Crystals of space group P4/mmm that contain sulfur: density, minimum direct gap and lattice parameter a

For 6 crystals of space group P4/mmm that contain sulfur the table gives density, minimum direct gap and lattice parameter a. The numbers were calculated with AM05, run in VASP 6.6.1. No calculation is needed for the mean atomic mass, since the formula fixes it.

```json
[
  {"crystal": "Pb2SeS", "mean atomic mass (u)": 131.4, "density (g/cm³)": 8.0, "minimum direct gap (eV)": 0.2, "a (Å)": 4.2613},
  {"crystal": "HfGeSO2", "mean atomic mass (u)": 63.0, "density (g/cm³)": 6.4, "minimum direct gap (eV)": 1.0, "a (Å)": 3.9926},
  {"crystal": "BaHfSO2", "mean atomic mass (u)": 76.0, "density (g/cm³)": 7.1, "minimum direct gap (eV)": 2.4, "a (Å)": 4.1969},
  {"crystal": "HfSnSO2", "mean atomic mass (u)": 72.3, "density (g/cm³)": 7.1, "minimum direct gap (eV)": 0.7, "a (Å)": 4.0577},
  {"crystal": "SrMgS2", "mean atomic mass (u)": 44.0, "density (g/cm³)": 3.2, "minimum direct gap (eV)": 1.6, "a (Å)": 4.0185},
  {"crystal": "HfPbSO2", "mean atomic mass (u)": 89.9, "density (g/cm³)": 8.8, "minimum direct gap (eV)": 1.4, "a (Å)": 4.0861}
]
```

The lattice parameter a spans from HfGeSO2, at 3.9926 Å, to Pb2SeS, at 4.2613 Å. A larger lattice parameter a usually comes with a higher mean atomic mass here, with some exceptions.

BaHfSO2 breaks this: its lattice parameter a is larger than that of HfPbSO2, 4.1969 Å against 4.0861 Å, yet its mean atomic mass is lower, 76.0 u against 89.9 u. Here only one element changes, down a group, and the lattice parameter a rises every time: HfGeSO2 3.9926 Å, HfSnSO2 4.0577 Å, HfPbSO2 4.0861 Å.